Films with (11-20) faces: surface energy and mean nearest-neighbour distance

Listed here are 10 films with (11-20) faces together with their surface energy and mean nearest-neighbour distance. The values come from CHGNet 0.3.0+D3(BJ) calculations run in the chgnet package.

```
crystal,crystal structure,film,surface energy (J/m²),mean nearest-neighbour distance (Å)
K2BrCl(11-20),R-3m,6.9 Å,0.339,3.131
MgZnTe2(11-20),R3m,6.6 Å,0.344,2.633
InP(11-20),wurtzite,4.1 Å,0.387,2.473
Ga3AlAs4(11-20),P3m1,10.1 Å,0.518,2.429
LiAgCl2(11-20),R3m,6.0 Å,0.256,2.357
CdZnS2(11-20),P3m1,6.0 Å,0.451,2.345
Al2GaAsP2(11-20),P3m1,7.9 Å,0.703,2.345
Zn2SeS(11-20),R3m,5.9 Å,0.555,2.325
MgZnO2(11-20),R-3m,4.6 Å,2.024,2.034
LiCoO2(11-20),R-3m,7.1 Å,1.285,1.907
```

The mean nearest-neighbour distance is largest for K2BrCl(11-20) and smallest for LiCoO2(11-20), with values of 3.131 Å and 1.907 Å. As a rule, the mean nearest-neighbour distance is smaller where the surface energy is higher, though the trend is not strict. The trend does not hold for MgZnTe2(11-20) and LiAgCl2(11-20). Although MgZnTe2(11-20) has a higher surface energy (0.344 J/m² versus 0.256 J/m²), its mean nearest-neighbour distance is larger, at 2.633 Å compared with 2.357 Å.